Computed mean nearest-neighbour distance, density and formation energy across crystals that contain bromine

Below are the mean nearest-neighbour distance, density and formation energy for 10 crystals that contain bromine, calculated with SevenNet-0+D3(BJ) as implemented in SevenNet 0.13.0.

```
crystal,mean nearest-neighbour distance (Å),density (g/cm³),formation energy (eV/atom)
Au2BrCl (I4_1md),2.36,7.914,-0.2106
IrBr3 (C2/m),2.50,6.856,-0.5173
HfTiBrN2Cl (Pm),2.21,5.510,-1.7730
RbAuBr3 (C2/m),2.68,5.306,-1.0641
CaHfBr6 (Pmma),2.80,5.259,-1.8059
Cs2AlInBr4Cl2 (I4/mmm),2.79,3.904,-1.6408
Cs2AlInBrCl5 (I4mm),2.72,3.501,-1.7614
Sc2Br3Cl3 (R3),2.55,3.290,-2.1699
LiBr (wurtzite),2.51,2.960,-1.7417
K2BrCl (Cm),3.17,2.447,-2.0829
```

There is a general tendency for the formation energy to be higher where the density is higher, with some exceptions. The trend breaks for HfTiBrN2Cl relative to Cs2AlInBr4Cl2, where a higher density (5.510 g/cm³ rather than 3.904 g/cm³) comes with a formation energy that is lower, namely -1.7730 eV/atom rather than -1.6408 eV/atom.